### Calculated maximum atomic spin moment and work function for films that contain iron

This table collects calculated maximum atomic spin moment and work function for 18 films that contain iron. The method throughout is PBEsol, and the program is GPAW 26.7.0.

| crystal | crystal structure | film | max. spin moment of an atom (μB) | work function (eV) |
|---|---|---|---|---|
| FeRh(110) | – | 8 Å, Fe at the surface | 3.14 | 4.934 |
| FeCoSi(110) | – | 8 Å, Fe at the surface | 2.65 | 4.796 |
| Fe3Ni2Pt(100) | Cmmm | 7.2 Å | 2.96 | 4.841 |
| FeB(001) | – | 8 Å, Fe at the surface | 1.80 | 4.848 |
| FeRu2Sn(110) | Heusler | 6.5 Å | 2.91 | 4.655 |
| Fe3Pt(111) | Cu3Au type | 10.6 Å | 2.76 | 5.061 |
| NbFeO4(100) | Cmmm | 9.8 Å | 3.53 | 5.549 |
| Fe4Ni(110) | I4/m | 4.4 Å | 2.83 | 4.170 |
| Mn2Fe3Co5(010) | – | 10 Å, Mn at the surface | 3.05 | 4.950 |
| TiFeSb(110) | half-Heusler | 8.3 Å | 1.65 | 4.161 |
| FePt(110) | – | 11 Å, Fe at the surface | 3.01 | 5.025 |
| FeNi(110) | – | 9 Å, Fe at the surface | 2.88 | 4.727 |
| FeNiB2(010) | P2_1/m | 7.5 Å | 1.16 | 5.169 |
| MnAlFe2(110) | Heusler | 4.0 Å | 1.57 | 4.729 |
| LaFeGe3(100) | I4mm | 6.5 Å | 1.95 | 4.009 |
| FeCoB(110) | Fmmm | 5.3 Å | 2.66 | 4.540 |
| Mg2ZnFeO4(110) | – | 8 Å, Fe at the surface | 3.36 | 2.709 |
| MnFe2Co(110) | P4/mmm | 3.9 Å | 2.91 | 4.674 |

The work function ranges from 2.709 eV for Mg2ZnFeO4(110) to 5.549 eV for NbFeO4(100). The maximum atomic spin moment does not follow the work function in any clear way across the crystals listed.